The table below lists the band gaps of 9 crystals of two elements, as I calculated them with EV93 in VASP 6.6.1. I had relaxed the crystal structures with HSE06 before these calculations. The column with the mean atomic mass is taken from the formula, not from the calculations.

```
crystal,structure,mean atomic mass (u),band gap (eV)
ZnTe,R3m,96.49,1.7
AlSb,zinc blende,74.37,1.6
ZnSe,R3m,72.18,1.9
RuSi,P2_13,64.58,0.3
SnO2,P6_3/mmc,50.24,2.1
MgO,wurtzite,20.15,4.1
SiC,P3m1,20.05,1.9
SiO2,P3_221,20.03,6.4
Li2O,Pnma,9.96,6.2
```

Where the mean atomic mass is higher, the band gap tends to be smaller. The tendency does not hold for ZnTe and RuSi. The mean atomic mass of ZnTe is higher (96.49 u against 64.58 u), but its band gap (1.7 eV) is larger than that of RuSi (0.3 eV). A similar mean atomic mass does not mean a similar band gap here: SiC (20.05 u) and SiO2 (20.03 u) have a band gap of 1.9 eV and 6.4 eV.